Crystals that contain tantalum compared by band gaps

Below are band gaps of 10 crystals that contain tantalum. None of the values is measured. They were computed in VASP 6.6.1 with HSE06. The geometries are PBE-relaxed. Mean atomic mass is derived from the formula. It is not an output of the calculations. These calculations do not show whether all of these crystals can be made. Some exist only on paper.

| crystal | band gap (eV) | mean atomic mass (u) |
|---|---|---|
| Li2TaNbO6 (C2/c) | 5.306 | 38 |
| LaTa2AlO8 (C2) | 4.969 | 55 |
| Ca2ScTaO6 (Pmm2) | 4.302 | 40 |
| TaNbO5 (Pmc2_1) | 4.103 | 51 |
| Y2TaNbO8 (Immm) | 3.760 | 48 |
| TaVO5 (Pmn2_1) | 3.107 | 45 |
| TaV2BiO10 (Pm) | 0.995 | 47 |
| TaN (rock salt) | 0.000 | 97 |
| TaNbN2 (P-6) | 0.000 | 75 |
| HfTa2O6 (P-3m1) | 0.000 | 71 |

The trend is negative. A higher mean atomic mass usually comes with a smaller band gap. Not every pair fits. For LaTa2AlO8, the mean atomic mass is 55 u, higher than the 45 u of TaVO5. Its band gap of 4.969 eV is larger than the 3.107 eV of TaVO5.